The values in the following table are the density and mean nearest-neighbour distance of 10 crystals of two elements. I obtained them from PBEsol0 calculations carried out in VASP. Mean atomic masses are taken from the formula of each crystal. They are not calculated results.

```
crystal     structure  density (g/cm³)  mean nearest-neighbour distance (Å)  mean atomic mass (u)
PbF2         fluorite              8.0                                 2.54                  81.7
Ag2O     antifluorite              8.6                                 2.44                  77.2
CdS       zinc blende              4.9                                 2.52                  72.2
BAs       zinc blende              5.3                                 2.05                  42.9
ZnO         rock salt              7.1                                 2.12                  40.7
MgS       zinc blende              2.1                                 2.44                  28.2
CaF2         fluorite              3.3                                 2.34                  26.0
MgO         rock salt              3.7                                 2.09                  20.2
BN        zinc blende              3.6                                 1.55                  12.4
Li2O     antifluorite              2.1                                 1.97                  10.0
```

A higher mean atomic mass mostly goes with a higher density in this table. The density of MgS is lower than that of BN (2.1 g/cm³ against 3.6 g/cm³), even though MgS has the higher mean atomic mass (28.2 u against 12.4 u). Density is mean atomic mass over volume per atom. The volume per atom of MgS is 22.2 Å³, that of BN is 5.8 Å³, and this difference more than makes up for the heavier atoms of MgS.